We calculated the density of states near the Fermi level, volume per atom and formation energy of 12 crystals that contain silicon with r2SCAN+SOC in the unnamed code and list the results below. The column of mean atomic mass is fixed by the composition and does not depend on the calculations.

```
crystal            DOS within 0.2 eV of the Fermi level (states/eV per atom)  mean atomic mass (u)  volume per atom (Å³)  formation energy (eV/atom)
Si2SnC5 (P3m1)                                                         0.091                    29                  11.0                       0.820
HfMo2SiC4 (P3m1)                                                       0.203                    56                  12.9                       0.094
NbMoSi4 (P4/mmm)                                                       0.228                    50                  14.0                      -0.442
TaW2Si6 (Fmmm)                                                         0.246                    80                  13.7                      -0.314
Pd4SiGe (P4/mmm)                                                       0.316                    88                  15.9                      -0.536
Hf2AlSi2 (Immm)                                                        0.380                    88                  16.6                      -0.675
Sc2AlSi2 (Immm)                                                        0.471                    35                  17.5                      -0.744
ZrTa2MoSi2 (Fmm2)                                                      0.567                   101                  16.3                      -0.560
Ti3MoSi2 (Fmm2)                                                        0.729                    49                  15.0                      -0.672
TiMoSi (Fmmm)                                                          0.784                    57                  14.8                      -0.576
V3WSi2 (Fmm2)                                                          0.930                    65                  13.5                      -0.401
Ru4SiGe (P4/mmm)                                                       1.195                    84                  15.1                       0.055
```

- Sc2AlSi2 has the largest volume per atom in the table, at 17.5 Å³, and Si2SnC5 the smallest, at 11.0 Å³.
- The formation energy broadly decreases as the volume per atom increases across the table.
- The trend does not hold for Ru4SiGe relative to NbMoSi4. The volume per atom is larger for Ru4SiGe (15.1 Å³) than for NbMoSi4 (14.0 Å³), while the formation energy is higher for Ru4SiGe (0.055 eV/atom) than for NbMoSi4 (-0.442 eV/atom).